Here are calculated values for 8 crystals that contain thallium, covering density, mean nearest-neighbour distance and band gap, obtained with r2SCAN using VASP.

<table>
<tr><th>crystal</th><th>structure</th><th>density (g/cm³)</th><th>mean nearest-neighbour distance (Å)</th><th>band gap (eV)</th></tr>
<tr><td>TlAuPd2</td><td>Heusler</td><td>14.7</td><td>2.83</td><td>0.00</td></tr>
<tr><td>Tl4Pt</td><td>Im-3m</td><td>11.5</td><td>2.87</td><td>0.00</td></tr>
<tr><td>TlMo6Se8</td><td>R-3</td><td>7.0</td><td>2.58</td><td>0.00</td></tr>
<tr><td>TlBr</td><td>Cmcm</td><td>6.9</td><td>3.14</td><td>2.54</td></tr>
<tr><td>GaTlSe2</td><td>I4/mcm</td><td>6.7</td><td>2.64</td><td>0.85</td></tr>
<tr><td>TlCu2BSe4</td><td>I-4</td><td>6.5</td><td>2.25</td><td>0.23</td></tr>
<tr><td>InTlCu2Se4</td><td>P222_1</td><td>6.3</td><td>2.48</td><td>0.00</td></tr>
<tr><td>ScTlF4</td><td>P4/mmm</td><td>5.0</td><td>2.19</td><td>4.91</td></tr>
</table>

The density spans from 5.0 g/cm³ for ScTlF4 up to 14.7 g/cm³ for TlAuPd2. On the whole, a higher density goes along with a larger mean nearest-neighbour distance in this set. One pair that goes against the trend is TlAuPd2 and TlBr. The density is 14.7 g/cm³ for TlAuPd2 and 6.9 g/cm³ for TlBr, while the mean nearest-neighbour distance is 2.83 Å and 3.14 Å, so the mean nearest-neighbour distance of TlAuPd2 is smaller despite its higher density. Despite a very similar density, 7.0 g/cm³ and 6.9 g/cm³, the mean nearest-neighbour distance of TlMo6Se8 (2.58 Å) is clearly different from that of TlBr (3.14 Å).